# Crystals of space group R3 that contain nitrogen: band gaps

In the following table I have gathered the band gaps of 6 crystals of space group R3 that contain nitrogen, which were obtained from r2SCAN+D3(BJ) calculations carried out in GPAW. For the structures, I used geometries that had been relaxed earlier with r2SCAN. Unlike the other columns, the mean atomic mass was not calculated but taken from the formula of each crystal.

| crystal | mean atomic mass (u) | band gap (eV) |
|---|---|---|
| Ga2BN3 | 32.05 | 3.13 |
| Al2Ga3InN6 | 38.50 | 2.52 |
| AlGa5N6 | 38.30 | 2.87 |
| Ga2AsN3 | 42.73 | 0.00 |
| Ga2InN3 | 49.38 | 1.25 |
| AlGa2N3 | 34.74 | 3.22 |

Of all the crystals in the table, AlGa2N3 has the largest band gap at 3.22 eV, while Ga2AsN3 has the smallest band gap at 0.00 eV. Crystals with a larger band gap tend to have a lower mean atomic mass, although this is a general tendency and not a strict rule. Not all crystals fit this pattern, as the case of Ga2InN3 and Ga2AsN3 shows: the band gap of Ga2InN3 is larger (1.25 eV against 0.00 eV), while its mean atomic mass is higher (49.38 u against 42.73 u).